### Crystals with the cubic perovskite structure: density and lattice parameter a

Calculated with PET-OMat-S in UPET: density and lattice parameter a for 9 crystals with the cubic perovskite structure. The mean atomic mass is fixed by the formula and is not a result of the runs.

```
crystal  mean atomic mass (u)  density (g/cm³)  a (Å)
KNbSe3                   73.8            4.516  5.138
SrCrO3                   37.5            5.368  3.872
AlBiO3                   56.8            8.666  3.789
TiClF3                   28.1            3.630  4.004
CaMnO3                   28.6            4.336  3.798
BaRuO3                   57.3            7.159  4.050
HfPbO3                   86.7           10.055  4.153
ZrSnO3                   51.6            5.897  4.172
LuFeTe3                 122.7            7.471  5.147
```

Lattice parameter a spans from 3.789 Å for AlBiO3 to 5.147 Å for LuFeTe3. Lattice parameter a tends to be larger where mean atomic mass is higher. Compare AlBiO3 and TiClF3. AlBiO3 has a higher mean atomic mass (56.8 u vs 28.1 u), but its lattice parameter a is smaller: 3.789 Å vs 4.004 Å.